Calculated formation energy, volume per atom and density of crystals that contain barium

The formation energy, volume per atom and density of 10 crystals that contain barium are listed below. They were computed with the unnamed code, using r2SCAN+D3(BJ)-ATM. The mean atomic mass depends only on the formula, not on the calculations.

```
crystal             formation energy (eV/atom)  volume per atom (Å³)  density (g/cm³)  mean atomic mass (u)
BaHfAl2O6 (R32)                         −3.181                 10.74             7.20                  46.6
BaZrAl2O6 (R32)                         −3.196                 10.77             5.84                  37.9
Ba2TaAlO6 (P4/mmm)                      −3.288                 12.78             7.52                  57.9
Ba2NbAlO6 (P4/mmm)                      −3.212                 12.79             6.37                  49.1
BaCaScTaO6 (F-43m)                      −3.463                 13.34             6.22                  49.9
BaZrO3 (I4/mcm)                         −3.642                 14.78             6.22                  55.3
Ba2TaBiO6 (C2/m)                        −2.808                 15.66             8.06                  76.1
Ba2TaBiO6 (R-3)                         −2.808                 15.67             8.06                  76.1
BaSrO2 (P4/mmm)                         −2.873                 19.20             5.55                  64.2
BaSnS2 (P2_1/c)                         −1.585                 29.01             4.58                  80.0
```

The volume per atom and the mean atomic mass tend to rise together. Where the volume per atom is larger, the mean atomic mass is mostly higher too. BaCaScTaO6 and Ba2TaAlO6 go against this tendency. The volume per atom of BaCaScTaO6 is larger, 13.34 Å³ against 12.78 Å³. Yet its mean atomic mass is lower, 49.9 u against 57.9 u.